## Crystals that contain magnesium: effective electron mass and effective hole mass

Using VASP 6.6.1 at the r2SCAN level, we have calculated the effective electron mass and effective hole mass of 6 crystals that contain magnesium, and the table below sets them side by side. The starting point for these calculations was a set of structures already relaxed with PBE. The column for the mean atomic mass requires no calculation, as it is given by the formula of each crystal.

| crystal | electron mass (mₑ) | mean atomic mass (u) | hole mass (mₑ) |
|---|---|---|---|
| MgZnSeS (P3m1) | 0.2 | 50 | 0.503 |
| Mg3Zn4CdO8 (Pm) | 0.3 | 36 | 0.906 |
| MgZnO2 (R-3m) | 0.3 | 30 | 1.116 |
| Mg2SiGeO6 (R3) | 0.4 | 25 | 2.173 |
| MgZn3Cd2O6 (Cm) | 0.2 | 45 | 0.655 |
| MgTiO3 (R3m) | 0.5 | 24 | 1.488 |

In most cases, a crystal with a higher mean atomic mass has a smaller effective hole mass, though this should be read as a tendency rather than a strict rule. The tendency does not hold for Mg2SiGeO6 and MgTiO3. With a higher mean atomic mass (25 u against 24 u), Mg2SiGeO6 still has a larger effective hole mass (2.173 mₑ against 1.488 mₑ).